**Results on lattice parameter c and phonon-limited resistivity at 300 K for crystals of space group R3m**

The table below lists the lattice parameter c and phonon-limited resistivity at 300 K of 12 crystals of space group R3m, as calculated with r2SCAN in the unnamed plane-wave code.

| crystal | c (Å) | resistivity from phonons at 300 K (μΩ cm) |
|---|---|---|
| Ti2AlC | 20.6601 | 14.10 |
| WMoGe | 18.8068 | 64.01 |
| ZrTiN2 | 16.5274 | 34.01 |
| HfTiN2 | 16.3958 | 28.51 |
| TaVC2 | 16.0921 | 27.07 |
| ZrHfCN | 16.0210 | 12.07 |
| ZrTaCN | 15.8029 | 20.20 |
| ZrTiCN | 15.4761 | 15.68 |
| TaNbCN | 15.4643 | 29.54 |
| HfTiCN | 15.3629 | 14.64 |
| WMoN | 15.0805 | 34.79 |
| WMoC | 14.5925 | 13.45 |

The values of phonon-limited resistivity at 300 K are bounded by those of WMoGe and ZrHfCN, at 64.01 μΩ cm and 12.07 μΩ cm respectively. A comparison of lattice parameter c and phonon-limited resistivity at 300 K across the table reveals no clear trend.

It remains outside the scope of such calculations to show whether all these crystals can be made, and some are known only on paper.